**Calculated minimum direct gap, lattice parameter c and formation energy of crystals of space group I-4**

Listed below are 6 crystals of space group I-4 with their minimum direct gap, lattice parameter c and formation energy, as computed with vdW-DF-cx in SIESTA 5.4.2.

| crystal | minimum direct gap (eV) | c (Å) | formation energy (eV/atom) |
|---|---|---|---|
| MgAl2GeN4 | 2.9 | 9.00 | -1.21 |
| Li2ZnSnS4 | 2.1 | 10.79 | -1.08 |
| MgGa2GeN4 | 1.8 | 9.19 | -0.77 |
| MgIn2GeN4 | 0.8 | 9.66 | -0.47 |
| ZnAg2SnS4 | 0.4 | 10.83 | -0.50 |
| Cu2ZnSnS4 | 0.2 | 10.87 | -0.60 |

The table shows a tendency for the lattice parameter c and the minimum direct gap to vary in opposite directions. Li2ZnSnS4 departs from this tendency: its lattice parameter c is larger than that of MgGa2GeN4 (10.79 Å against 9.19 Å), yet its minimum direct gap is larger (2.1 eV against 1.8 eV). The lattice parameter c of Li2ZnSnS4 (10.79 Å) is close to that of ZnAg2SnS4 (10.83 Å). Their minimum direct gap, however, differs clearly, at 2.1 eV and 0.4 eV.